For 12 point defects in crystals that contain antimony I calculated the substitution energy and density of states near the Fermi level with PBEsol, using Quantum ESPRESSO, and collected the results below.

```
crystal     crystal structure                      defect  substitution energy (eV)  DOS within 0.4 eV of the Fermi level (states/eV per atom)
VCoSb            half-Heusler   W-doped, cell of 24 atoms                     1.394                                                       1.00
Ga3Sb2As                 P3m1   S-doped, cell of 24 atoms                    -0.232                                                       0.12
NiSbS                   P2_13  Se-doped, cell of 24 atoms                     0.257                                                       0.44
MnNiSb           half-Heusler  Cu-doped, cell of 24 atoms                     0.821                                                       0.30
Zr2CuSb3                P-4m2  Sn-doped, cell of 24 atoms                     0.652                                                       0.59
Sc6FeSb2                P-62m  Pb-doped, cell of 27 atoms                     1.190                                                       0.98
GaIn2SbAs2               P3m1  Zn-doped, cell of 24 atoms                     0.187                                                       0.13
MnCuSb                  I-4m2  Ge-doped, cell of 24 atoms                     0.049                                                       0.37
Mg4InSb                  R-3m  Ge-doped, cell of 24 atoms                     0.149                                                       0.23
Hf2GaSb3                P-4m2  Hg-doped, cell of 24 atoms                     0.845                                                       0.40
Sb                       R-3m  Pb-doped, cell of 32 atoms                     0.153                                                       0.27
PdSb                NiAs type  Cd-doped, cell of 32 atoms                     0.177                                                       0.46
```

As a rule, though with exceptions, the density of states near the Fermi level is higher where the substitution energy is higher. Cu-doped MnNiSb and Cd-doped PdSb go against this. Cu-doped MnNiSb has the higher substitution energy of the two (0.821 eV against 0.177 eV), yet its density of states near the Fermi level is lower: 0.30 states/eV per atom against 0.46 states/eV per atom. The same thing happens with Zn-doped GaIn2SbAs2 and Ge-doped MnCuSb. With 0.187 eV, Zn-doped GaIn2SbAs2 has the higher substitution energy (against 0.049 eV for Ge-doped MnCuSb), but its density of states near the Fermi level is lower: 0.13 states/eV per atom against 0.37 states/eV per atom. W-doped VCoSb has the highest substitution energy in the table at 1.394 eV, and S-doped Ga3Sb2As the lowest at -0.232 eV.